For 7 single layers that contain sulfur I computed the ionisation energy, electron affinity and mean nearest-neighbour distance with PBEsol in GPAW, and the results are collected in the table below.

| crystal | ionisation energy (eV) | electron affinity (eV) | mean nearest-neighbour distance (Å) |
|---|---|---|---|
| Ge4Te2SeS | 4.18 | 3.38 | 2.56 |
| ScSbTe2S | 5.03 | 4.80 | 2.78 |
| CdS | 5.19 | 4.46 | 2.65 |
| Zr4TeSeS6 | 5.51 | 5.26 | 2.57 |
| HfMoSnS6 | 5.76 | 5.52 | 2.45 |
| ZrHf3S12 | 5.91 | 4.97 | 2.34 |
| ZrHfSeS3 | 6.04 | 5.34 | 2.55 |

Crystals with a higher ionisation energy tend to have a larger electron affinity as well, though the trend is not strict. The trend breaks for CdS relative to ScSbTe2S, where a higher ionisation energy (5.19 eV rather than 5.03 eV) comes with an electron affinity that is smaller, namely 4.46 eV rather than 4.80 eV. Of all the entries, HfMoSnS6 shows the largest electron affinity (5.52 eV) and Ge4Te2SeS the smallest (3.38 eV).